The table below lists the density and mean nearest-neighbour distance of 13 crystals of space group Imm2, as calculated with PBEsol in VASP. Of the quantities listed, only the mean atomic mass is independent of the calculations, since it is fixed by the formula.

| crystal | mean atomic mass (u) | density (g/cm³) | mean nearest-neighbour distance (Å) |
|---|---|---|---|
| Ga5P3N2 | 46.96 | 4.82 | 2.103 |
| Cd2Hg3Te3Se2 | 136.73 | 7.08 | 2.726 |
| AlIn2Sb2N | 85.69 | 5.82 | 2.412 |
| HfTa3WC5 | 96.52 | 14.55 | 2.209 |
| HfTa2W2C5 | 96.81 | 14.80 | 2.198 |
| CdHgPb6Te6Se2 | 154.98 | 8.13 | 2.905 |
| Ge2Sn3Pb | 118.10 | 6.22 | 2.697 |
| GaSb2As3 | 89.67 | 6.37 | 2.622 |
| CrAl2B2 | 25.52 | 3.72 | 1.962 |
| YTaW2Mo2 | 138.24 | 12.75 | 2.819 |
| NbAg3Se4 | 91.55 | 6.09 | 2.509 |
| Al4AgAu3O8 | 58.42 | 8.79 | 1.958 |
| GeSn4C | 93.25 | 6.03 | 2.482 |

A larger mean nearest-neighbour distance is, for the most part, accompanied by a higher mean atomic mass. One departure concerns GaSb2As3 and HfTa2W2C5. With a mean nearest-neighbour distance of 2.622 Å, GaSb2As3 exceeds HfTa2W2C5 (2.198 Å), while its mean atomic mass, at 89.67 u, is lower than that of HfTa2W2C5, at 96.81 u. Within this set, the largest mean nearest-neighbour distance belongs to CdHgPb6Te6Se2 (2.905 Å), while the smallest mean nearest-neighbour distance is found for Al4AgAu3O8 (1.958 Å).